Using r2SCAN as implemented in GPAW 26.7.0, the ionisation energy, band gap and electron affinity were calculated for 6 sheets that contain tellurium. The results are shown below.

```
crystal        ionisation energy (eV)  band gap (eV)  electron affinity (eV)
Hf2TeSe2S                         5.3           0.47                     4.8
Ga2InTe3                          5.5           1.80                     3.7
GaIn5Te6                          5.6           1.85                     3.8
Sc2Te3                            5.7           0.97                     4.7
Pt2SnTe2Se2S2                     5.8           1.50                     4.3
BaBi2Te4                          6.0           1.38                     4.6
```

If we order the crystals by electron affinity, the band gap mostly falls along the list. A case that runs against it is GaIn5Te6, whose electron affinity of 3.8 eV exceeds the 3.7 eV of Ga2InTe3, while its band gap of 1.85 eV is larger than the value for Ga2InTe3, 1.80 eV.